**Calculated gap between filled and empty levels, maximum shift of a host atom and outward shift of the neighbours for selenium vacancies**

We run PBE+D3(BJ) calculations in VASP on 11 selenium vacancies and collect their gap between filled and empty levels, maximum shift of a host atom and outward shift of the neighbours in the table below.

| crystal | crystal structure | defect | gap between filled and empty levels (eV) | max. shift of a host atom (Å) | mean outward shift of neighbours (Å) |
|---|---|---|---|---|---|
| Al4Se3S | P3m1 | Se vacancy (site 1 of 3), cell of 31 atoms | 0.739 | 0.3 | −0.250 |
| Sb4Se3SI4 | Pm | Se vacancy (site 2 of 3), cell of 23 atoms | 1.244 | 0.5 | −0.196 |
| AlSbSe3 | P3m1 | Se vacancy (next to 3 Sb), cell of 34 atoms | 0.367 | 0.2 | −0.164 |
| Bi3SbTe4Se2 | R3m | Se vacancy (site 1 of 2), cell of 29 atoms | 0.262 | 0.1 | −0.133 |
| Sb2Te2Se | P1 | Se vacancy (6-fold site), cell of 29 atoms | 0.057 | 0.4 | −0.085 |
| Sb2TeSe2 | R3m | Se vacancy (3-fold site), +3% biaxial strain in the (0001) plane, cell of 34 atoms | 0.096 | 0.1 | −0.052 |
| Sb3AsTe3Se3 | Cm | Se vacancy (next to 3 As and 3 Sb), cell of 29 atoms | 0.000 | 0.3 | −0.051 |
| PtSnSe2S2 | Pm | Se vacancy (site 2 of 4), cell of 23 atoms | 0.226 | 0.7 | −0.034 |
| WMo3Se4S4 | P3m1 | Se vacancy (site 1 of 4), cell of 35 atoms | 0.380 | 0.0 | −0.032 |
| MnBi2Te2Se2 | R-3m | Se vacancy, cell of 27 atoms | 0.047 | 0.2 | −0.017 |
| GeSn3Se8 | P2/m | Se vacancy (site 2 of 4), cell of 23 atoms | 0.179 | 0.4 | 0.110 |

In this table, outward shift of the neighbours and maximum shift of a host atom don't track each other in any clear way.